## Crystals of space group R3: elastic constant C44, bulk modulus and formation energy

This table holds calculated elastic constant C44, bulk modulus and formation energy for 10 crystals of space group R3. The method is MACE-MPA-0, the program MACE 0.3.16.

```
crystal          C44 (GPa)  bulk modulus (GPa)  formation energy (eV/atom)
MnSnSe3                 11               31.55                     −0.3933
KLi2Ta2Nb2AgO12         19               72.40                     −2.5308
MgZn4CdO6               30              113.83                     −1.6890
La3ScO6                 33               94.61                     −3.5229
InCuSi2O6               36              165.45                     −2.0666
LiTaNbAgO6              40              101.91                     −2.3874
AlInO3                  54              139.73                     −2.3151
LaY2ScO6                59              128.63                     −3.6289
Mg2HfTiO6               68              150.43                     −3.2245
Cr3FeSi4               109              167.58                     −0.3530
```

- A higher elastic constant C44 tends to go with a higher bulk modulus.
- Compare LaY2ScO6 with InCuSi2O6: elastic constant C44 59 GPa against 36 GPa, bulk modulus 128.63 GPa against 165.45 GPa. The elastic constant C44 of LaY2ScO6 is higher, and still its bulk modulus is lower.
- Cr3FeSi4 has the highest elastic constant C44, 109 GPa, and MnSnSe3 the lowest, 11 GPa.